The following table holds 13 rubidium-doped crystals that contain oxygen. For each of them the distance to the site's neighbours and substitution energy were calculated with PBEsol, and the program used was VASP 6.6.1.

| crystal | crystal structure | defect | mean distance to neighbours (Å) | substitution energy (eV) |
|---|---|---|---|---|
| Ba2ZnTeO6 | Fm-3m | Rb-doped, cell of 30 atoms | 2.92 | 4.74 |
| Ba2HfTiO6 | Fm-3m | Rb-doped, cell of 40 atoms | 2.92 | 4.44 |
| BaZrO3 | cubic perovskite | Rb-doped, cell of 40 atoms | 3.03 | 4.25 |
| Ba2LaCu3O6 | P4/mmm | Rb-doped, cell of 24 atoms | 2.88 | 3.47 |
| K3GaO3 | C2/m | Rb-doped, cell of 28 atoms | 2.84 | 0.22 |
| K3NaS2O8 | P-3m1 | Rb-doped, cell of 42 atoms | 2.68 | 0.13 |
| CsO2 | I4/mmm | Rb-doped, cell of 24 atoms | 2.99 | 0.10 |
| K2ZrO3 | Pnma | Rb-doped, cell of 24 atoms | 2.90 | 0.10 |
| K3TaO8 | I-42m | Rb-doped, cell of 24 atoms | 2.81 | 0.05 |
| KBrO4 | I4_1/a | Rb-doped, cell of 24 atoms | 2.90 | 0.00 |
| KClO3 | R3m | Rb-doped, cell of 35 atoms | 3.01 | −0.02 |
| KBe2BO3F2 | R32 | Rb-doped, cell of 36 atoms | 2.83 | −0.02 |
| KBrO3 | R3m | Rb-doped, cell of 35 atoms | 3.05 | −0.03 |

The substitution energy ranges from −0.03 eV for Rb-doped KBrO3 up to 4.74 eV for Rb-doped Ba2ZnTeO6. Knowing the distance to the site's neighbours of a crystal in this table tells us little about its substitution energy. Splitting the table in two, we find a mean substitution energy of 4.23 eV for the 4 crystals that contain barium and of 0.06 eV for the rest.

We consider neutral defects only, with energies for atoms exchanged with the pure elements.